# Density of states near the Fermi level, lattice parameter a and formation energy for a set of crystals of space group Pmm2 that contain iron

This table holds calculated density of states near the Fermi level, lattice parameter a and formation energy for 6 crystals of space group Pmm2 that contain iron. The calculations were done in GPAW at the PBE level.

| crystal | DOS within 0.2 eV of the Fermi level (states/eV per atom) | a (Å) | formation energy (eV/atom) |
|---|---|---|---|
| MnFe3 | 1.18 | 2.477 | 0.0409 |
| FeCo7 | 0.97 | 2.497 | 0.0237 |
| Fe3Ni5 | 0.99 | 2.515 | -0.0316 |
| Fe3Cu5 | 0.66 | 2.538 | 0.1180 |
| FeCoPd2 | 0.91 | 2.700 | 0.0372 |
| Fe3Pd5 | 0.80 | 2.754 | -0.0596 |

The lattice parameter a ranges from 2.477 Å for MnFe3 to 2.754 Å for Fe3Pd5. If one sorts the crystals by lattice parameter a, the density of states near the Fermi level mostly moves the other way: a larger lattice parameter a tends to come with a lower density of states near the Fermi level. Compare Fe3Ni5 with FeCo7. The lattice parameter a of Fe3Ni5 is larger (2.515 Å against 2.497 Å), while its density of states near the Fermi level is higher (0.99 states/eV per atom against 0.97 states/eV per atom), contrary to the tendency.